**Calculated effective electron mass and effective hole mass across crystals that contain zinc**

For 6 crystals that contain zinc, the table gives the effective electron mass and effective hole mass that Quantum ESPRESSO 7.5 yields at the PBE+D3 level. The structures come from a prior relaxation with PBE. The mean atomic mass does not come from the calculations but follows from the formula.

| crystal | structure | electron mass (mₑ) | mean atomic mass (u) | hole mass (mₑ) |
|---|---|---|---|---|
| Zn2SeS | P3m1 | 0.13 | 60 | 0.32 |
| Zn4CdS5 | I-4m2 | 0.16 | 53 | 0.36 |
| ZnBeCd2Se4 | Pm | 0.11 | 77 | 0.28 |
| Zn4HgTeSe4 | Imm2 | 0.05 | 91 | 0.12 |
| MgZnSe2 | R3m | 0.13 | 62 | 0.32 |
| Zn4CdSe5 | I-4m2 | 0.08 | 77 | 0.20 |

Of all entries, Zn4CdS5 has the largest effective hole mass, at 0.36 mₑ, and Zn4HgTeSe4 has the smallest, at 0.12 mₑ.